Formation energy and mean nearest-neighbour distance of crystals that contain antimony

Listed here are the formation energy and mean nearest-neighbour distance of 11 crystals that contain antimony. All values were obtained from PBEsol calculations run in VASP 6.6.1.

```
crystal	formation energy (eV/atom)	mean nearest-neighbour distance (Å)
Al3SbPN (Cm)	-0.4858	2.12
Zn3Ga3SbAs2S3 (Cm)	-0.4642	2.38
Al2Ga6SbAs7 (P3m1)	-0.2903	2.47
Al4Tl4SbAs3P4 (P3m1)	-0.0506	2.51
TaCd2SbAs4 (Pmm2)	0.1316	2.55
Ga2In3SbAs4 (Imm2)	-0.1794	2.57
BiSbTe2Se2 (Cm)	-0.1596	2.71
CdCuSb (half-Heusler)	-0.0109	2.71
In4BiSb3 (Cm)	-0.0283	2.83
Au3Sn2Sb2 (Cm)	-0.0723	2.84
In4Ag3Sb (Pm)	0.0189	2.87
```

A higher formation energy mostly goes together with a larger mean nearest-neighbour distance in this table. Exceptions exist, such as TaCd2SbAs4 compared with Au3Sn2Sb2. The formation energy of TaCd2SbAs4 (0.1316 eV/atom) is higher than that of Au3Sn2Sb2 (−0.0723 eV/atom), but its mean nearest-neighbour distance (2.55 Å) is smaller than 2.84 Å.